## Calculated mean nearest-neighbour distance and density of crystals that contain tantalum

For this exercise we computed the mean nearest-neighbour distance and density of 10 crystals that contain tantalum with MACE-MPA-0, using MACE 0.3.16, and collected the results in the following table. Only the mean atomic mass stands apart here, as it is obtained from the formula and not from the calculations.

```
crystal              mean atomic mass (u)  mean nearest-neighbour distance (Å)  density (g/cm³)
TiTa2NbO8 (Immm)                       53                               2.0137             7.41
TaV3C4 (P-6m2)                         48                               2.0284             6.93
LaMg2TaO6 (R-3)                        46                               2.0619             5.85
Ti3Ta3C4 (P3m1)                        73                               2.1301             9.50
Ta3Nb5N8 (P-6m2)                       70                               2.2226            10.65
Ta2Nb5C7 (C2/m)                        65                               2.2294             9.50
YTaSiGe (Pc)                           93                               2.6008             8.28
ScTaSbP (P6_3mc)                       95                               2.6035             7.99
YScTa2Ga4As4 (C222)                    90                               2.6896             8.69
TaWMo2 (P2/m)                         139                               2.7554            14.12
```

As a rule, though not without exceptions, the crystals whose mean atomic mass is higher are also those whose mean nearest-neighbour distance is larger. Not every pair follows the trend. Compare TiTa2NbO8 and LaMg2TaO6: the mean atomic mass is 53 u for TiTa2NbO8 and 46 u for LaMg2TaO6, while the mean nearest-neighbour distance is 2.0137 Å and 2.0619 Å, so here the mean nearest-neighbour distance is smaller for the crystal whose mean atomic mass is higher. A further exception is Ti3Ta3C4. Its mean atomic mass of 73 u is higher than that of Ta2Nb5C7, which has 65 u, but its mean nearest-neighbour distance is smaller, at 2.1301 Å compared with 2.2294 Å.